# Results for crystals of space group P3m1 that contain selenium: lattice parameter a, shear modulus, elastic constant C33 and elastic constant C13

This section reports calculated lattice parameter a, shear modulus, elastic constant C33 and elastic constant C13 for 8 crystals of space group P3m1 that contain selenium. All values were obtained with r2SCAN+rVV10 as implemented in VASP 6.6.1.

| crystal | a (Å) | shear modulus (GPa) | C33 (GPa) | C13 (GPa) |
|---|---|---|---|---|
| Cd4Se3S | 4.281 | 14.30 | 86.0 | 41.61 |
| MgCdHgSe3 | 4.297 | 14.49 | 80.4 | 37.33 |
| PtTeSe | 3.910 | 34.25 | 44.2 | 35.74 |
| ZrHfSeS3 | 3.677 | 25.98 | 37.5 | 8.95 |
| Hf3Se5S | 3.728 | 25.25 | 36.8 | 8.72 |
| Hf2Se3S | 3.718 | 25.38 | 36.6 | 8.72 |
| Al4Se3S | 3.699 | 19.30 | 28.4 | 6.78 |
| PtSnSe2S2 | 3.685 | 25.01 | 27.7 | 19.48 |

The lattice parameter a ranges from 3.677 Å for ZrHfSeS3 to 4.297 Å for MgCdHgSe3. A larger lattice parameter a mostly goes together with a higher elastic constant C33 in this table.

Not every pair follows the trend, however. Hf2Se3S has a larger lattice parameter a than ZrHfSeS3, with 3.718 Å compared with 3.677 Å, but its elastic constant C33 of 36.6 GPa is lower than the 37.5 GPa of ZrHfSeS3. Averaged over the 3 crystals that contain hafnium, the lattice parameter a is 3.708 Å. For the others, the average is 3.974 Å.